Minimum direct gaps for a set of crystals that contain magnesium

Calculated with HSE03 in VASP, the minimum direct gaps of 12 crystals that contain magnesium are summarized in the following table. The crystal structures used here had previously been relaxed with PBEsol. Mean atomic masses were taken from the formulas and are not results of the calculations.

\begin{tabular}{lrrr}
\hline
crystal & structure & mean atomic mass (u) & minimum direct gap (eV) \\
\hline
LiMgAs & half-Heusler & 35.39 & 2.336 \\
Mg2Si & antifluorite & 25.56 & 2.424 \\
MgZn3O4 & P3m1 & 35.56 & 2.662 \\
Mg2SeS & R-3m & 39.91 & 3.432 \\
MgSe & wurtzite & 51.64 & 3.445 \\
Mg2CrSO8 & Amm2 & 21.72 & 3.523 \\
Mg2CrMoO8 & Amm2 & 27.05 & 3.565 \\
MgAl2C2 & P-3m1 & 20.46 & 3.759 \\
Mg2VBO6 & R3 & 20.64 & 4.274 \\
MgO & P6\_3/mmc & 20.15 & 4.730 \\
Mg2ZnO3 & P-3m1 & 27.00 & 4.761 \\
MgH2 & rutile & 8.77 & 5.528 \\
\hline
\end{tabular}

Among the crystals listed, the largest minimum direct gap is found for MgH2, at 5.528 eV, while LiMgAs has the smallest, at 2.336 eV. Across the table, mean atomic mass and minimum direct gap broadly move in opposite directions. One departure from this trend involves MgSe and LiMgAs: although the mean atomic mass of MgSe is higher (51.64 u versus 35.39 u), its minimum direct gap, 3.445 eV, is larger than that of LiMgAs, 2.336 eV. Nor does the tendency hold for Mg2ZnO3 and MgAl2C2. Here the mean atomic mass of Mg2ZnO3, 27.00 u, is higher than the 20.46 u of MgAl2C2, but the corresponding minimum direct gap values are 4.761 eV and 3.759 eV, so the minimum direct gap of Mg2ZnO3 is larger.